Crystals that contain magnesium: band gap, mean nearest-neighbour distance and formation energy

Listed below are 9 crystals that contain magnesium with their band gap, mean nearest-neighbour distance and formation energy, all calculated in CP2K 2026.2 with PBE.

| crystal | band gap (eV) | mean nearest-neighbour distance (Å) | formation energy (eV/atom) |
|---|---|---|---|
| Mg2Cd2AgAu (P-6m2) | 0.0 | 2.838 | −0.215 |
| MgZnAl4Te8 (F-43m) | 0.5 | 2.774 | −0.515 |
| CaMg2Bi2 (P-3m1) | 0.4 | 3.049 | −0.551 |
| MgZnTe2 (Cm) | 1.3 | 2.723 | −0.700 |
| MgO2 (I4_1/amd) | 0.0 | 2.018 | −0.794 |
| MgO2 (fluorite) | 0.0 | 2.168 | −1.036 |
| Mg3ZnS4 (P-6m2) | 1.5 | 2.474 | −1.150 |
| SrMgMoPbO6 (I-4) | 2.1 | 2.100 | −2.203 |
| Ba2MgF6 (P-3m1) | 5.0 | 2.393 | −3.591 |

Of the crystals listed, CaMg2Bi2 has the largest mean nearest-neighbour distance, at 3.049 Å, and MgO2 (I4_1/amd) the smallest, at 2.018 Å. In most cases, a crystal with a larger mean nearest-neighbour distance also has a higher formation energy. Compared with MgO2 (I4_1/amd), Ba2MgF6 has the larger mean nearest-neighbour distance (2.393 Å against 2.018 Å) and still the lower formation energy (−3.591 eV/atom against −0.794 eV/atom).